Calculated with PBE in FLEUR, the density of states near the Fermi level and maximum atomic spin moment of 10 point defects in crystals that contain cobalt are collected in the table below. Prior to the calculations, each structure was relaxed with PBEsol.

```
crystal      crystal structure    defect  DOS within 0.4 eV of the Fermi level (states/eV per atom)  max. spin moment of an atom (μB)
FeCo7                   P4/mmm  14.3% Au                                                      1.157                              2.48
Co                         fcc  12.5% Ni                                                      1.097                              1.70
Fe6Co3Ni2Pd               Cmmm  16.7% Ru                                                      1.095                              2.64
FeCo2                    P-3m1    25% Pt                                                      1.057                              2.49
Co3Rh                    P-6m2    25% Pd                                                      1.041                              1.80
Co2Pd                     Immm    25% Ni                                                      1.028                              1.89
CoPd                      P3m1    25% Fe                                                      0.942                              2.88
Fe2Co3Ni3                 Fmmm  16.7% Al                                                      0.909                              2.63
Co3PtSi4                    R3    25% Ni                                                      0.895                              0.43
Fe5CoNi2Pt2               Pmm2    20% Cu                                                      0.848                              2.86
```

Sorting by maximum atomic spin moment does not bring the densities of states near the Fermi level into any recognisable pattern.